### Maximum atomic spin moment, formation energy and volume per atom, computed for crystals of space group P2_1/c

For 14 crystals of space group P2_1/c, this entry gives maximum atomic spin moment, formation energy and volume per atom as obtained from PBE+U calculations in VASP 6.6.1.

```
crystal,max. spin moment of an atom (μB),formation energy (eV/atom),volume per atom (Å³)
Cr2Co2Bi2O9,2.69,-1.66,14.15
Na3MnO3,3.74,-1.78,14.27
MnSeO3F,3.90,-1.81,13.49
Rb3VO3,1.79,-1.84,21.70
Rb6Cr2O7,1.94,-1.89,21.51
V3Sb2O8,2.58,-2.08,15.42
Mg2FeAs2O8,3.77,-2.21,14.07
VMnO3,4.59,-2.28,10.47
Zn3FeSi2O8,3.75,-2.34,11.12
Ti2FeAs2O10,3.75,-2.41,13.16
Mg2MnMoO6,4.55,-2.43,10.93
In2CoF8,2.80,-2.61,13.99
V3TlO2F6,1.95,-2.75,13.50
CrPbF5,2.91,-2.90,16.72
```

The maximum atomic spin moment ranges from 1.79 μB for Rb3VO3 to 4.59 μB for VMnO3. Crystals with a larger maximum atomic spin moment tend to have a smaller volume per atom. Compared with V3TlO2F6, Na3MnO3 has a larger maximum atomic spin moment, 3.74 μB against 1.95 μB. Even so, its volume per atom of 14.27 Å³ is larger than that of V3TlO2F6, 13.50 Å³. Close in maximum atomic spin moment at 1.94 μB and 1.95 μB, Rb6Cr2O7 and V3TlO2F6 stand well apart in volume per atom, at 21.51 Å³ and 13.50 Å³.